A table of gap between filled and empty levels and maximum shift of a host atom for point defects in crystals that contain sulfur

For 16 point defects in crystals that contain sulfur, we calculate the gap between filled and empty levels and maximum shift of a host atom with PBE, running the calculations in VASP 6.6.1, and collect the results in the table below.

```
crystal,crystal structure,defect,gap between filled and empty levels (eV),max. shift of a host atom (Å)
Pb3SeS2,I4/mmm,"Pb vacancy (next to 5 S and 1 Se), cell of 29 atoms",0.00,0.172
ZnHgS2,R3m,"Hg vacancy (site 1 of 2), cell of 31 atoms",0.00,0.249
Rb2PtS2,Immm,"Pt vacancy, cell of 34 atoms",0.00,0.378
GaInAg2S4,I-4,"Ag-on-Ga antisite, cell of 32 atoms",0.00,0.162
MgZn2Cd3S6,Cm,"S-on-Cd antisite (site 3 of 3), cell of 24 atoms",0.04,0.225
Sr4Se3S,Pm-3m,"S vacancy, cell of 31 atoms",0.09,0.049
HfSnS4,Imma,"Hf-on-Sn antisite, cell of 24 atoms",0.13,0.089
BeSO4,I-4,"Be vacancy, cell of 29 atoms",0.26,0.331
PbS,rock salt,"S interstitial, cell of 33 atoms",0.43,0.987
GaTlSeS,–,"S-on-Se antisite, sheet, cell of 36 atoms",0.48,0.018
Pb2SeS,R-3m,"Se-on-Pb antisite, cell of 28 atoms",0.52,0.167
Zr2HfGeS8,P-42m,"S vacancy (4-fold site), cell of 23 atoms",0.88,0.487
Zn3CdS4,P-43m,"Cd-on-Zn antisite, cell of 32 atoms",1.65,0.162
MgZn2SeS2,P3m1,"Se-on-S antisite (next to 3 Mg and 1 Zn), cell of 24 atoms",1.70,0.087
MgCdS2,P3m1,"S vacancy (next to 3 Cd and 1 Mg), cell of 35 atoms",1.89,1.146
Mg2PbS3O12,P6_3/m,"H interstitial, cell of 37 atoms",3.20,0.156
```

The maximum shifts of a host atom scatter without a clear trend when we order the crystals by gap between filled and empty levels. Among the crystals, 5 contain selenium. Their mean maximum shift of a host atom is 0.099 Å, against 0.397 Å for all the others. The S vacancy in MgCdS2 has the largest maximum shift of a host atom in the table, 1.146 Å, while the S-on-Se antisite in GaTlSeS has the smallest, 0.018 Å.